### Crystals that contain germanium: elastic constant C44 and elastic constant C12

Listed below are 10 crystals that contain germanium together with their elastic constant C44 and elastic constant C12, as obtained from calculations with PET-OMAD-S in UPET.

| crystal | structure | C44 (GPa) | C12 (GPa) |
|---|---|---|---|
| GeSn4Te5 | I4 | 7.10 | 17.8 |
| GeSe | rock salt | 17.10 | 20.5 |
| Cs2GeCS | P-6m2 | 6.71 | 23.2 |
| Ge3Sn | P-4m2 | 36.06 | 25.2 |
| Si2Ge3Sn3 | P3m1 | 22.83 | 39.8 |
| Li2AgGe | F-43m | 57.56 | 51.9 |
| Si7Ge | R3m | 43.77 | 53.2 |
| MgGeN2 | I-42d | 130.08 | 95.0 |
| Pd4SiGe | P-6 | 75.76 | 160.8 |
| HfTaV2Ge2 | P4mm | 83.58 | 201.4 |

The elastic constant C12 ranges from 17.8 GPa for GeSn4Te5 to 201.4 GPa for HfTaV2Ge2. The elastic constant C44 and the elastic constant C12 show a broad tendency to go together. Crystals with a higher elastic constant C44 mostly also have a higher elastic constant C12. A counterexample is provided by GeSn4Te5 and Cs2GeCS. The former has the higher elastic constant C44, 7.10 GPa as opposed to 6.71 GPa, but the lower elastic constant C12, 17.8 GPa as opposed to 23.2 GPa. For the rest of the table the mean elastic constant C12 is 86.6 GPa, whereas for the 3 crystals that contain tin it is 27.6 GPa.